The table lists the calculated density, mean nearest-neighbour distance and Young's modulus of 14 crystals that contain lithium, obtained at the rigid-ion Morse level with LAMMPS 22 Jul 2025. The column of mean atomic masses derived from the formulas, not from the calculations.

```
crystal              density (g/cm³)  mean nearest-neighbour distance (Å)  Young's modulus (GPa)  mean atomic mass (u)
LiScO2 (P4_12_12)                2.6                                 2.00                     48                 20.97
LiAlO2 (P4_12_12)                2.7                                 1.78                     62                 16.48
Li4SiGeO6 (Cm)                   2.9                                 1.74                     90                 18.71
Li4Si3GeO10 (P1)                 2.7                                 1.68                    101                 19.15
Li2SiO3 (Cmc2_1)                 2.5                                 1.71                    105                 14.99
Li8SiGeO8 (Amm2)                 2.8                                 1.81                    114                 15.79
Li2TiCoO4 (C2/m)                 4.1                                 2.00                    118                 23.08
Li2Al2SiGe3O12 (P1)              4.0                                 1.72                    134                 25.29
Li2TiCoO4 (P1)                   4.2                                 1.98                    146                 23.08
Li2CoGeO4 (P2/m)                 4.9                                 1.96                    177                 26.18
Li2ZnGeO4 (C2/m)                 5.1                                 1.95                    177                 26.99
Li2TiCoO4 (P-1)                  4.2                                 1.96                    177                 23.08
LiAlCo2O4 (C2/m)                 5.2                                 1.97                    250                 26.97
LiAl5O8 (Pmna)                   3.7                                 1.79                    292                 19.27
```

The density and the Young's modulus tended to go up together in this table. The tendency did not hold for Li2TiCoO4 (P1) and LiAl5O8. Although Li2TiCoO4 (P1) had the higher density, 4.2 g/cm³ against 3.7 g/cm³, its Young's modulus was lower (146 GPa against 292 GPa). The 4 crystals that contain aluminium had a mean Young's modulus of 184 GPa, the rest one of 125 GPa. At one end of the range was LiAl5O8, with a Young's modulus of 292 GPa. At the other was LiScO2, with 48 GPa.